# Mean nearest-neighbour distance and surface energy across films with (0001) faces

This table gives mean nearest-neighbour distance and surface energy for 10 films with (0001) faces. Calculations done in UPET 0.3.1 at the PET-OMat-S level.

| crystal | crystal structure | film | mean nearest-neighbour distance (Å) | surface energy (J/m²) |
|---|---|---|---|---|
| K3Sb(0001) | P6_3/mmc | 5.3 Å | 3.617 | 0.2 |
| Mg(0001) | hcp | 15.4 Å | 3.164 | 0.5 |
| Zr(0001) | hcp | 12.9 Å | 3.161 | 1.8 |
| Ag(0001) | R-3m | 21.3 Å | 2.929 | 0.7 |
| Ti(0001) | hcp | 9.3 Å | 2.785 | 1.7 |
| LiAg2(0001) | P-3m1 | 6.8 Å | 2.734 | 0.5 |
| Ir2Ru(0001) | CdI2 type | 13.4 Å | 2.663 | 2.0 |
| Ru(0001) | hcp | 4.3 Å | 2.529 | 2.4 |
| GaFe3(0001) | P6_3/mmc | 4.1 Å | 2.471 | 1.8 |
| Mn3Pt(0001) | P6_3/mmc | 4.0 Å | 2.432 | 2.1 |

Surface energy and mean nearest-neighbour distance tend to move in opposite directions here. There are exceptions. Not all pairs follow. For Zr(0001), surface energy is 1.8 J/m² and mean nearest-neighbour distance is 3.161 Å. For LiAg2(0001), surface energy is 0.5 J/m² and mean nearest-neighbour distance is 2.734 Å. So the higher surface energy comes with the larger mean nearest-neighbour distance here.